**Results for crystals of space group R3m: Drude plasma energy, density, product of resistivity and mean free path and Fermi velocity**

The following table covers 6 crystals of space group R3m. It shows their calculated Drude plasma energy, density, product of resistivity and mean free path and Fermi velocity, obtained with PBEsol in Quantum ESPRESSO 7.5.

| crystal | Drude plasma energy (eV) | density (g/cm³) | resistivity × mean free path (×10⁻¹⁶ Ω m²) | mean Fermi velocity (×10⁵ m/s) |
|---|---|---|---|---|
| TiTaCN | 6.850 | 10.37 | 8.2 | 6.84 |
| TiNbCN | 6.530 | 6.79 | 8.4 | 6.42 |
| HfTiCN | 6.159 | 9.74 | 9.5 | 6.73 |
| BaNiCu2 | 4.602 | 6.75 | 13.1 | 4.71 |
| HfTiC | 3.749 | 9.17 | 13.2 | 3.27 |
| ZrTiC | 3.556 | 5.68 | 14.9 | 3.30 |

Most crystals with a larger product of resistivity and mean free path have a lower density. This is a tendency, not a strict rule. HfTiCN and TiNbCN go against this tendency. HfTiCN has the larger product of resistivity and mean free path of the two (9.5 ×10⁻¹⁶ Ω m² and 8.4 ×10⁻¹⁶ Ω m²), but its density of 9.74 g/cm³ is higher than that of TiNbCN, which is 6.79 g/cm³. The 3 crystals that contain nitrogen have a mean density of 8.97 g/cm³. For the rest, the mean is 7.20 g/cm³. BaNiCu2 has a product of resistivity and mean free path of 13.1 ×10⁻¹⁶ Ω m² and HfTiC one of 13.2 ×10⁻¹⁶ Ω m², so the two are nearly equal in this respect. Their density tells a different story: 6.75 g/cm³ for BaNiCu2, 9.17 g/cm³ for HfTiC. For the density, the two ends of the range are TiTaCN and ZrTiC. TiTaCN sits at the top with 10.37 g/cm³, and ZrTiC sits at the bottom with 5.68 g/cm³.